### Table of minimum direct gap, mean nearest-neighbour distance and electron affinity for films with (110) faces

For 13 films with (110) faces, the minimum direct gap, mean nearest-neighbour distance and electron affinity were calculated with LDA using SIESTA, and the results are collected in the table below.

| crystal | crystal structure | film | minimum direct gap (eV) | mean nearest-neighbour distance (Å) | electron affinity (eV) |
|---|---|---|---|---|---|
| MgO(110) | rock salt | 13.4 Å | 2.211 | 2.05 | 2.39 |
| CaTe(110) | rock salt | 15.6 Å | 1.305 | 3.06 | 2.86 |
| ZnTe(110) | zinc blende | 13.1 Å | 1.830 | 2.59 | 3.47 |
| InSb(110) | zinc blende | 13.7 Å | 0.561 | 2.80 | 4.03 |
| HgTe(110) | – | 7 Å, Te at the surface | 1.124 | 2.78 | 4.13 |
| CdSe(110) | zinc blende | 6.5 Å | 1.558 | 2.59 | 4.30 |
| GaAs(110) | zinc blende | 10.0 Å | 1.102 | 2.43 | 4.31 |
| MgGeAs2(110) | I-42d | 8.4 Å | 0.860 | 2.45 | 4.44 |
| SrPbTe2(110) | – | 9 Å, Pb at the surface | 0.979 | 3.11 | 4.49 |
| CdS(110) | zinc blende | 18.5 Å | 1.466 | 2.48 | 4.58 |
| InAs(110) | zinc blende | 6.6 Å | 0.887 | 2.62 | 4.68 |
| SrZnTe2(110) | – | 9 Å, Zn at the surface | 0.201 | 2.90 | 5.62 |
| SnO2(110) | rutile | 13.5 Å | 0.686 | 2.03 | 7.13 |

Sorting by mean nearest-neighbour distance does not bring the minimum direct gap into any recognisable order. Of the crystals listed, SrPbTe2(110) has the largest mean nearest-neighbour distance (3.11 Å) and SnO2(110) the smallest (2.03 Å). ZnTe(110) and InAs(110) have almost the same mean nearest-neighbour distance (2.59 Å and 2.62 Å) but clearly different values of minimum direct gap (1.830 eV and 0.887 eV).